We look at 7 crystals that contain silicon. Their formation energies were calculated with PBEsol. The code was SIESTA. Unlike the other columns, the mean atomic mass is not computed. The formula gives it.

| crystal | mean atomic mass (u) | formation energy (eV/atom) |
|---|---|---|
| Mo3Si3C5 (Cm) | 39 | 0.3290 |
| Si6GeC5 (R3) | 25 | 0.0444 |
| Ni2PdPtSi4 (Pm) | 66 | -0.6097 |
| Ti2PdWSi4 (Pm) | 62 | -0.4610 |
| TiSi (zinc blende) | 38 | 0.7083 |
| HfCoNiSi2 (Cccm) | 70 | -0.8208 |
| Ni2Si (Pnma) | 48 | -0.6104 |

Mean atomic mass and formation energy tend to move in opposite directions. Where the mean atomic mass is higher, the formation energy is usually lower. Compare Mo3Si3C5 with Si6GeC5. Mo3Si3C5 has the higher mean atomic mass: 39 u against 25 u. Its formation energy is higher, though: 0.3290 eV/atom against 0.0444 eV/atom. The highest formation energy in the table belongs to TiSi. The lowest belongs to HfCoNiSi2.